The following table reports calculated values of the mean nearest-neighbour distance and density of states near the Fermi level for 8 crystals that contain carbon, obtained at the WC level in SIESTA.

```
crystal  structure  mean nearest-neighbour distance (Å)  DOS within 0.2 eV of the Fermi level (states/eV per atom)
Zr2CN         Pnnm                                2.303                                                        0.4
Ge5C          P3m1                                2.244                                                        0.1
TiTaC2        R-3m                                2.186                                                        0.3
Ti2CN         Pnnm                                2.121                                                        0.5
CaGa2C2       P2/m                                2.111                                                        0.3
NbWCN        P-6m2                                2.082                                                        0.5
ZrC2        P6/mmm                                2.040                                                        0.3
VCrB7C          Pm                                1.798                                                        0.1
```

Knowing the mean nearest-neighbour distance of a crystal in this set says little about its density of states near the Fermi level, since the two vary without any evident pattern. Although the mean nearest-neighbour distances of Ti2CN (2.121 Å) and CaGa2C2 (2.111 Å) are almost equal, their densities of states near the Fermi level differ markedly, at 0.5 states/eV per atom and 0.3 states/eV per atom.